Summary of volume per atom and band gap in crystals of space group P3

PBEsol calculations in GPAW give the volume per atom and band gap shown below for 12 crystals of space group P3. Some of these crystals exist only on paper, and calculations of this kind do not show which can be made.

```
crystal       volume per atom (Å³)  band gap (eV)
SiGeSn2O8                     19.8           2.67
Hf4Ta5VSi6                    16.3           0.00
Ti3Ir3SiGe2                   14.8           0.00
Ba3Si6N4O9                    14.1           4.40
KNaTeO3                       17.3           3.49
Cr3Ag2TeSeS5                  17.0           0.00
Ge3C2S2                       18.8           0.00
Hf4TiTa5Si6                   16.5           0.00
Na2PBrO8                      27.2           0.00
SiGePb2O8                     20.7           1.36
Zn2Cd2TeSe2S                  25.5           0.85
HfSi2GeO8                     18.7           4.39
```

The volume per atom and the band gap show no clear relation in this table. Averaged over the 7 crystals that contain silicon, the volume per atom is 17.3 Å³. For the rest it is 21.2 Å³.